### Crystals of three elements and their calculated elastic constant C44, mean nearest-neighbour distance, elastic constant C12 and Poisson's ratio

Calculations with r2SCAN in VASP 6.6.1 give the elastic constant C44, mean nearest-neighbour distance, elastic constant C12 and Poisson's ratio for the 15 crystals of three elements in the table below.

| crystal | structure | C44 (GPa) | mean nearest-neighbour distance (Å) | C12 (GPa) | Poisson's ratio |
|---|---|---|---|---|---|
| TiSiO4 | F-43m | 38 | 1.649 | 109.7 | 0.3922 |
| Mg4AsCl5 | P-62m | 15 | 2.518 | 40.8 | 0.3610 |
| GaIn2N3 | P3m1 | 54 | 2.050 | 102.7 | 0.3129 |
| AlCuSe2 | I-42d | 43 | 2.407 | 56.8 | 0.3092 |
| Mg2SnO4 | spinel | 108 | 2.002 | 132.8 | 0.3008 |
| MgSnAs2 | I-42d | 35 | 2.618 | 42.2 | 0.2974 |
| MgSnN2 | R3m | 50 | 2.047 | 89.0 | 0.2913 |
| In3SbAs2 | P3m1 | 23 | 2.674 | 34.2 | 0.2853 |
| TiNiSn | half-Heusler | 73 | 2.558 | 82.8 | 0.2651 |
| GaInAs2 | P-4m2 | 47 | 2.518 | 24.8 | 0.2621 |
| Zr2PC | P4/mmm | 93 | 2.510 | 127.8 | 0.2214 |
| CaMgGe | half-Heusler | 25 | 2.927 | 15.7 | 0.2188 |
| Sc3GaN4 | P4/mmm | 170 | 2.172 | 64.9 | 0.2046 |
| Zr3TaC4 | Pm-3m | 186 | 2.321 | 122.5 | 0.2007 |
| Y2PN | P4/mmm | 75 | 2.665 | 65.2 | 0.1991 |

On the whole, the mean nearest-neighbour distance is smaller where the elastic constant C12 is higher, although this is a tendency and not a strict rule. Zr2PC and MgSnN2 go against this. Although Zr2PC has the higher elastic constant C12 of the two (127.8 GPa and 89.0 GPa), its mean nearest-neighbour distance of 2.510 Å is larger than the 2.047 Å of MgSnN2. Averaged over the 4 crystals that contain arsenic, the elastic constant C12 is 35.5 GPa, compared with 88.2 GPa for the remaining crystals.